Calculated maximum zone-centre phonon frequency without LO shift and Poisson's ratio of crystals of space group Pmc2_1

Below are the maximum zone-centre phonon frequency without LO shift and Poisson's ratio of 8 crystals of space group Pmc2_1. They were calculated with PET-OMAD-S. The program was UPET. The column for mean atomic mass needs no calculation. It is taken from the chemical formula.

```
crystal	max. phonon at Γ, no LO shift (cm⁻¹)	mean atomic mass (u)	Poisson's ratio
PdPtGe2	241.1	111.7	0.344
PdPtSi2	390.9	89.4	0.342
ZrPtSi2	369.5	85.6	0.320
Pd2SiGe	344.3	78.4	0.339
HfWO5	1025.8	63.2	0.178
Nb2SiC	580.1	56.5	0.281
TiPdSi2	433.6	52.6	0.357
NbWO5	925.8	51.0	0.140
```

The Poisson's ratio ranges from 0.140 for NbWO5 to 0.357 for TiPdSi2. As a rule, a higher Poisson's ratio goes with a lower maximum zone-centre phonon frequency without LO shift in this table.

TiPdSi2 and Pd2SiGe form an exception. TiPdSi2 has the higher Poisson's ratio of the two, with 0.357 against 0.339. Its maximum zone-centre phonon frequency without LO shift, however, is higher, with 433.6 cm⁻¹ against 344.3 cm⁻¹. 4 crystals in the table contain palladium. Their mean Poisson's ratio is 0.346. The mean for the other crystals is 0.230.